This table contains 13 crystals that contain oxygen and their band gap and effective hole mass, each calculated with vdW-DF-C09 in SIESTA. The geometries used here had been relaxed with r2SCAN.

```
crystal         structure  band gap (eV)  hole mass (mₑ)
ScTaSn2O6           Fm-3m            1.8             0.4
ZrHfPb2O6            Amm2            2.6             0.6
MgZn7O8                Cm            1.2             0.6
MgZnCdO3           Cmc2_1            1.0             0.7
LaLuO3               P3m1            4.0             1.1
GeSn3O8              Immm            0.7             1.4
HfSn3O8              Pmmm            1.4             1.6
Ti2SiSnO8            Pmmm            1.2             1.9
HfTi3O8              Pmmm            1.8             2.2
Mg3ZnSi2Ge2O12         P1            3.1             2.4
LiWBiO6              Imma            1.3             4.0
LiMoBiO6             Imma            1.3             4.2
I2O5               P2_1/c            2.5             4.2
```

LaLuO3 shows the largest band gap, 4.0 eV, while GeSn3O8 shows the smallest band gap, 0.7 eV. The band gap varies without clear dependence on the effective hole mass in this table.